### Calculated effective electron mass and band gap of crystals of three elements

The effective electron mass and band gap shown here for 7 crystals of three elements come from AM05 calculations run in SIESTA 5.4.2. The structures used here come from an earlier relaxation with LDA. No calculation is needed for the mean atomic mass, since the formula fixes it.

| crystal | electron mass (mₑ) | mean atomic mass (u) | band gap (eV) |
|---|---|---|---|
| MgSiP2 (Pna2_1) | 0.521 | 28.6 | 1.8 |
| ZrHfO4 (Pmmn) | 0.858 | 55.6 | 4.1 |
| MgSiAs2 (Pna2_1) | 0.382 | 50.6 | 1.5 |
| Ga3As2P (P3m1) | 0.186 | 65.0 | 1.1 |
| MgSiN2 (Pna2_1) | 0.358 | 20.1 | 4.4 |
| Al3As2P (P3m1) | 0.323 | 43.6 | 1.3 |
| Li2HfO3 (C2/m) | 0.840 | 40.1 | 4.5 |

At 4.5 eV, the band gap of Li2HfO3 is the largest band gap here. The smallest band gap is that of Ga3As2P, at 1.1 eV. On the whole, a larger band gap goes along with a larger effective electron mass in this table. Not every pair fits. The band gap of MgSiN2 is larger than that of MgSiP2 (4.4 eV against 1.8 eV), and still the effective electron mass of MgSiN2 is smaller (0.358 mₑ against 0.521 mₑ). The series MgSiN2 4.4 eV, MgSiP2 1.8 eV, MgSiAs2 1.5 eV swaps one element for the next one down its group, and each time the band gap goes down.